## Results for crystals of space group P4/mmm: density, volume per atom, net spin moment per atom and degree of spin polarisation near the Fermi level

Calculations with PBE in Quantum ESPRESSO gave the density, volume per atom, net spin moment per atom and degree of spin polarisation near the Fermi level listed here for 8 crystals of space group P4/mmm.

```
crystal,density (g/cm³),volume per atom (Å³),net moment per atom (μB),degree of spin polarisation (%)
Fe2PdPt,12.3,13.94,1.66,50.8
Ba2TaMnO6,7.3,13.76,0.40,99.4
Fe2Ni5Pt3,13.0,12.66,0.94,37.1
SrRu2PbO6,7.8,12.57,0.38,4.9
TiRuPb2O6,8.8,12.51,0.08,21.0
ScTi2AlO6,4.0,10.95,0.20,100.0
ZnFeO2,6.1,10.46,0.80,55.3
MgFeO2,4.5,10.28,0.74,58.9
```

- A larger volume per atom tended to go with a higher density.
- Ba2TaMnO6 and TiRuPb2O6 went against this. Ba2TaMnO6 had the larger volume per atom, 13.76 Å³ against 12.51 Å³, but its density, 7.3 g/cm³, was lower than the 8.8 g/cm³ of TiRuPb2O6.
- We took density as mean atomic mass over volume per atom, in u/Å³, and converted to g/cm³ with a factor of 1.6605.
- A close match in volume per atom between Fe2Ni5Pt3 and SrRu2PbO6, 12.66 Å³ and 12.57 Å³, did not carry over to the density, which was 13.0 g/cm³ and 7.8 g/cm³.

Densities from PBE are usually slightly too low, since its volumes are slightly larger than measured.